### Calculated degree of spin polarisation near the Fermi level, maximum atomic spin moment and density of states near the Fermi level for crystals of space group Cmmm

We calculated the degree of spin polarisation near the Fermi level, maximum atomic spin moment and density of states near the Fermi level of 11 crystals of space group Cmmm with PBE, using GPAW 26.7.0. The results are listed below. Unlike the other columns, the mean atomic mass is fixed by the formula alone.

```
crystal    degree of spin polarisation (%)  max. spin moment of an atom (μB)  mean atomic mass (u)  DOS within 0.2 eV of the Fermi level (states/eV per atom)
BaMn2O3                               22.0                              3.45                  49.2                                                        0.3
SrMn2O3                               28.2                              3.36                  40.9                                                        0.4
Fe7Pt                                  3.0                              2.68                  73.2                                                        0.9
ZrHfCr2N4                             22.0                              2.63                  53.7                                                        0.4
MnFe2                                 49.6                              2.32                  55.5                                                        1.1
MnFe3                                 45.5                              2.29                  55.6                                                        1.0
CoNiPt2                               64.3                              1.95                 126.9                                                        1.3
NbVO4                                 84.1                              1.55                  34.6                                                        0.6
ZnFe2B2                               26.2                              1.11                  39.7                                                        0.4
Ni3Pt                                 71.2                              0.82                  92.8                                                        1.6
Mn2AlB2                               29.4                              0.40                  31.7                                                        0.5
```

The mean atomic mass and the density of states near the Fermi level tend to rise together: a higher mean atomic mass usually comes with a higher density of states near the Fermi level. The tendency does not hold for BaMn2O3 and Mn2AlB2. Although BaMn2O3 has a higher mean atomic mass (49.2 u against 31.7 u), its density of states near the Fermi level of 0.3 states/eV per atom is lower than the 0.5 states/eV per atom of Mn2AlB2. ZrHfCr2N4 and NbVO4 also go against the tendency. With 53.7 u, ZrHfCr2N4 has a higher mean atomic mass than NbVO4 with 34.6 u. Its density of states near the Fermi level is nevertheless lower: 0.4 states/eV per atom against 0.6 states/eV per atom. The density of states near the Fermi level ranges from 0.3 states/eV per atom for BaMn2O3 to 1.6 states/eV per atom for Ni3Pt.